Take 9 crystals of space group P-6m2. Their elastic constant C11, mean nearest-neighbour distance, Young's modulus and basal-plane phonon-limited resistivity at 300 K were worked out with PBEsol in the unnamed code, and that is what the table shows. These calculations don't tell us whether all of these crystals can actually be made, and some of them exist only on paper.

| crystal | C11 (GPa) | mean nearest-neighbour distance (Å) | Young's modulus (GPa) | basal-plane phonon-limited resistivity at 300 K (μΩ cm) |
|---|---|---|---|---|
| V2W3C5 | 625 | 2.144 | 549 | 31 |
| TiMo3N4 | 612 | 2.130 | 565 | 27 |
| Zr4AlSiN2 | 270 | 2.407 | 244 | 26 |
| HfNb5N6 | 606 | 2.195 | 506 | 20 |
| TaNb4C2N3 | 568 | 2.212 | 481 | 20 |
| TiAl2Ag | 187 | 2.776 | 163 | 18 |
| NbCo6W | 492 | 2.455 | 376 | 17 |
| NbAlMoC | 348 | 2.294 | 313 | 15 |
| VWN2 | 710 | 2.104 | 607 | 14 |

If you sort by Young's modulus, the mean nearest-neighbour distances tend to drop as you go, so a higher Young's modulus mostly goes with a smaller mean nearest-neighbour distance. The tendency does not hold for every pair. NbCo6W has the higher Young's modulus (376 GPa against 244 GPa for Zr4AlSiN2), yet its mean nearest-neighbour distance of 2.455 Å is larger than that of Zr4AlSiN2, at 2.407 Å. Of all the crystals here, the mean nearest-neighbour distance is largest for TiAl2Ag (2.776 Å) and smallest for VWN2 (2.104 Å).